**Calculated band gaps of crystals that contain sulfur**

Listed here are 9 crystals that contain sulfur together with their band gaps. The calculations used HSE06@PBE as implemented in GPAW 26.7.0. Geometries come from a prior relaxation with PBE+D3(BJ). The mean atomic mass is not a calculated result. It follows from the formula.

| crystal | structure | mean atomic mass (u) | band gap (eV) |
|---|---|---|---|
| BiSbTeSeS | P2/m | 113.87 | 1.016 |
| Ga4In4Se7S | P3m1 | 82.69 | 1.108 |
| Sb8TeSe4S7 | Pm | 82.10 | 1.186 |
| Hf5SeS9 | P3m1 | 84.00 | 1.213 |
| ZrHfSeS3 | P3m1 | 74.14 | 1.250 |
| Sb4Se3S3 | Pmn2_1 | 82.01 | 1.350 |
| SbAsS2I2 | P2_1/m | 85.77 | 1.582 |
| GaInS2 | Pm | 62.17 | 1.803 |
| Ga2SeS | C2/m | 62.62 | 1.958 |

On the whole, band gap runs against mean atomic mass: where the mean atomic mass is higher, the band gap tends to be smaller. SbAsS2I2 and Sb8TeSe4S7 go against this: SbAsS2I2 has the higher mean atomic mass of the two (85.77 u against 82.10 u), yet its band gap is larger, 1.582 eV against 1.186 eV. Split by whether they contain gallium, the crystals differ in mean band gap: 1.623 eV for those 3, 1.266 eV for the others.